**Computed minimum direct gap, bulk modulus and Debye temperature in crystals of space group Cmcm**

In this table you will find 9 crystals of space group Cmcm. I computed their minimum direct gap, bulk modulus and Debye temperature with r2SCAN, running VASP.

| crystal | minimum direct gap (eV) | bulk modulus (GPa) | elastic Debye temperature (K) |
|---|---|---|---|
| VAlO4 | 3.48 | 121.3 | 679.28 |
| Si | 0.78 | 85.0 | 586.90 |
| VGaO4 | 3.56 | 111.9 | 552.80 |
| ScVO4 | 3.42 | 92.2 | 548.17 |
| Si3Sn | 0.63 | 78.3 | 441.80 |
| VInO4 | 3.54 | 87.9 | 434.68 |
| LaCN2F | 3.13 | 106.0 | 411.01 |
| BiCN2F | 1.79 | 74.2 | 345.63 |
| CsPbI3 | 2.80 | 14.7 | 103.97 |

Of the crystals in the table, VGaO4 has the largest minimum direct gap (3.56 eV) and Si3Sn the smallest (0.63 eV). On the whole, crystals with a larger minimum direct gap also have a higher bulk modulus, though the rule is not strict.

I would point to VInO4 and LaCN2F as a case that goes against this. Although VInO4 has the larger minimum direct gap (3.54 eV, compared with 3.13 eV), its bulk modulus (87.9 GPa) is lower than that of LaCN2F (106.0 GPa). If I average the minimum direct gap over the 4 crystals that contain vanadium, I get 3.50 eV. For the rest the mean is 1.83 eV.